Here we have 11 crystals of three elements, and for each one the table lists the effective hole mass and minimum direct gap, which we calculated with WC in PySCF. The structures weren't relaxed again. They had been relaxed with r2SCAN before.

| crystal | hole mass (mₑ) | minimum direct gap (eV) |
|---|---|---|
| GaAlP2 (P3m1) | 0.285 | 1.73 |
| HfSnO3 (cubic perovskite) | 0.379 | 1.72 |
| CsZnCl3 (cubic perovskite) | 1.207 | 1.44 |
| HfGeO3 (R3m) | 1.414 | 3.60 |
| HfSnO3 (R3m) | 0.851 | 2.64 |
| ZnHgS2 (P6_3mc) | 0.132 | 0.30 |
| Al3SbAs2 (P3m1) | 0.314 | 0.34 |
| InBN2 (P3m1) | 0.379 | 0.92 |
| GaAlSb2 (P3m1) | 0.077 | 0.34 |
| HfPbO3 (cubic perovskite) | 0.448 | 2.38 |
| B2PN (P3m1) | 0.329 | 1.03 |

The effective hole mass spans from 0.077 mₑ for GaAlSb2 up to 1.414 mₑ for HfGeO3. If you sort by effective hole mass, you'll see that the minimum direct gap mostly goes up along with it, so a larger effective hole mass tends to come with a larger minimum direct gap.

Against the trend, InBN2 has a larger effective hole mass than GaAlP2, 0.379 mₑ against 0.285 mₑ, and a minimum direct gap that is smaller, 0.92 eV against 1.73 eV. The 3 crystals that contain aluminium have a mean effective hole mass of 0.225 mₑ, and the rest have one of 0.642 mₑ.